For 14 carbon interstitials, the maximum shift of a host atom and defect formation energy were calculated with PBEsol using GPAW 26.7.0. The values are given below.

| crystal | crystal structure | defect | max. shift of a host atom (Å) | defect formation energy (eV) |
|---|---|---|---|---|
| TiH2 | fluorite | C interstitial, cell of 49 atoms | 0.126 | 1.86 |
| NbAl6W | C2/m | C interstitial, cell of 25 atoms | 0.156 | 1.71 |
| Zr2Al | I4/mcm | C interstitial, −0.8% biaxial strain in the (001) plane, cell of 25 atoms | 0.211 | −0.44 |
| TiC | rock salt | C interstitial, cell of 33 atoms | 0.418 | 4.79 |
| YSc3B8 | P6/mmm | C interstitial, cell of 25 atoms | 0.445 | 2.56 |
| SiC5 | P3m1 | C interstitial, +0.75% biaxial strain in the (0001) plane, cell of 55 atoms | 0.473 | 4.59 |
| Si5SnC6 | Cm | C interstitial, cell of 25 atoms | 0.515 | 5.58 |
| Mo3Ge | Pm-3n | C interstitial, cell of 33 atoms | 0.527 | 4.09 |
| SnC | P6_3mc | C interstitial, cell of 37 atoms | 0.597 | 3.33 |
| SiC | R3m | C interstitial, cell of 41 atoms | 0.612 | 6.60 |
| NiGe2 | fluorite | C interstitial, cell of 25 atoms | 0.646 | 4.07 |
| CaSi2 | CdI2 type | C interstitial, cell of 28 atoms | 0.654 | 1.91 |
| Ge3C | P6_3mc | C interstitial, cell of 33 atoms | 0.671 | 0.38 |
| MoSiC2 | P6_3mc | C interstitial, cell of 33 atoms | 0.689 | 2.31 |

No consistent tendency linking maximum shift of a host atom to defect formation energy can be made out from these data. Neutral defects are assumed throughout, and atoms added or removed are exchanged with the pure elements.